**Volume per atom and density in a set of crystals that contain boron**

This table holds calculated volume per atom and density for 13 crystals that contain boron. The method was PBEsol, run in GPAW 26.7.0.

```
crystal            volume per atom (Å³)  density (g/cm³)
CaB6 (Pm-3m)                       10.1            2.475
KBO2 (Fd-3m)                       10.1            3.371
BN (WC type)                        5.8            3.565
In4B2Sb3As3 (C2)                   24.6            6.017
BSb (zinc blende)                  17.7            6.218
Ti3Ga2Cu3B (Amm2)                  13.3            6.746
NbMoB4 (P6/mmm)                     8.8            7.268
YCo3B2 (P6/mmm)                    10.6            7.524
YCo4B (P6/mmm)                     11.9            7.796
FeCoB (Fmmm)                        8.6            8.082
TaV3B4 (P-1)                        9.5            8.209
Lu2CoRu5B4 (Cmmm)                  12.3           10.750
AlRe2B2 (Cmmm)                     10.5           13.263
```

The density says little about the volume per atom here. The two do not follow each other in any clear way. Density is the mean atomic mass divided by the volume per atom. With mass in u and volume in Å³, multiply by 1.6605 to get g/cm³. The largest volume per atom belongs to In4B2Sb3As3, with 24.6 Å³. The smallest volume per atom belongs to BN, with 5.8 Å³.